**Computed maximum shift of a host atom and defect formation energy for a set of oxygen vacancies**

For 16 oxygen vacancies, the maximum shift of a host atom and defect formation energy were computed with MACE-MPA-0+D3(BJ) using MACE, and the results are collected in the following table.

| crystal | crystal structure | defect | max. shift of a host atom (Å) | defect formation energy (eV) |
|---|---|---|---|---|
| Mg5ZnO6 | P31m | O vacancy (site 2 of 3), cell of 35 atoms | 0.052 | 6.9 |
| Mg2SiO4 | spinel | O vacancy, cell of 55 atoms | 0.088 | 7.0 |
| K2TaNbO6 | Amm2 | O vacancy (site 3 of 5), cell of 29 atoms | 0.100 | 5.2 |
| HfO2 | P2_1/c | O vacancy (4-fold site), cell of 23 atoms | 0.104 | 6.8 |
| SiGeO4 | Cmmm | O vacancy (next to 2 Ge and 1 Si), cell of 23 atoms | 0.164 | 5.4 |
| YNbO4 | C2/c | O vacancy (3-fold site), cell of 23 atoms | 0.170 | 5.9 |
| Mg3Zn2O5 | C2/m | O vacancy (next to 2 Mg and 4 Zn), cell of 29 atoms | 0.185 | 5.5 |
| K3TaNb2O9 | Amm2 | O vacancy (site 4 of 5), cell of 29 atoms | 0.224 | 5.0 |
| ZrHf2TiO8 | C2/m | O vacancy (next to 1 Hf, 1 Ti and 1 Zr), cell of 35 atoms | 0.263 | 5.3 |
| LiInO2 | I4_1/amd | O vacancy, +1.2% biaxial strain in the (001) plane, cell of 31 atoms | 0.274 | 4.7 |
| Y2SiGeO7 | Cm | O vacancy (site 4 of 5), cell of 32 atoms | 0.330 | 4.4 |
| TiO2 | P4_2/mnm | O vacancy, −1.2% biaxial strain in the (001) plane, cell of 23 atoms | 0.336 | 0.1 |
| MgZnO2 | R3m | O vacancy (next to 3 Mg and 1 Zn), cell of 27 atoms | 0.368 | 6.0 |
| MgZn2O3 | P3m1 | O vacancy (next to 4 Zn), +0.75% biaxial strain in the (0001) plane, cell of 23 atoms | 0.373 | 4.5 |
| In2O3 | R3m | O vacancy (site 2 of 3), cell of 34 atoms | 0.805 | 3.6 |
| ZnCdH4O4 | P2/m | O vacancy (3-fold site), cell of 29 atoms | 1.044 | 3.6 |

The defect formation energies range from 0.1 eV for the O vacancy in TiO2 to 7.0 eV for the O vacancy in Mg2SiO4. An inverse relation between defect formation energy and maximum shift of a host atom is observed: a higher defect formation energy mostly goes with a smaller maximum shift of a host atom. This does not hold for the O vacancy in MgZnO2 compared with the O vacancy in K2TaNbO6. With a higher defect formation energy, 6.0 eV versus 5.2 eV, the O vacancy in MgZnO2 nonetheless has a larger maximum shift of a host atom, 0.368 Å versus 0.100 Å.